**Crystals that contain zinc, calculated volume per atom, effective electron mass and effective hole mass**

CP2K calculations with PBEsol gave the volume per atom, effective electron mass and effective hole mass of the 9 crystals that contain zinc set out in the table.

```
crystal            volume per atom (Å³)  electron mass (mₑ)  hole mass (mₑ)
Zn5Te4Se (R3m)                   27.491                0.08             0.2
ZnCd2SeS2 (Imm2)                 24.171                0.10             0.2
ZnCu2SiSe2S2 (C2)                19.366                0.12             0.3
MgZnSe2 (P-4m2)                  24.807                0.12             0.3
MgZnSn2O6 (R3)                   11.804                0.20             2.0
ZnCdHgS3 (C2)                    20.474                0.21             0.6
Mg7ZnSe8 (Cmmm)                  20.774                0.24             0.5
MgZnAl4O8 (F-43m)                 9.662                0.35             1.0
Sc2ZnO4 (spinel)                 11.826                0.41             0.9
```

On the whole, crystals with a larger volume per atom have a smaller effective hole mass. The tendency is not without exceptions. Mg7ZnSe8 goes against this: its volume per atom is larger than that of ZnCu2SiSe2S2 (20.774 Å³ against 19.366 Å³), yet its effective hole mass is larger (0.5 mₑ against 0.3 mₑ). For volume per atom, the extremes are Zn5Te4Se at 27.491 Å³ and MgZnAl4O8 at 9.662 Å³, the former being the largest and the latter the smallest in the set. Splitting the table, the 3 crystals that contain oxygen average 11.097 Å³ in volume per atom, and the rest average 22.847 Å³. MgZnSn2O6 and Sc2ZnO4 have almost the same volume per atom (11.804 Å³ and 11.826 Å³), yet their values of effective hole mass differ clearly: 2.0 mₑ against 0.9 mₑ.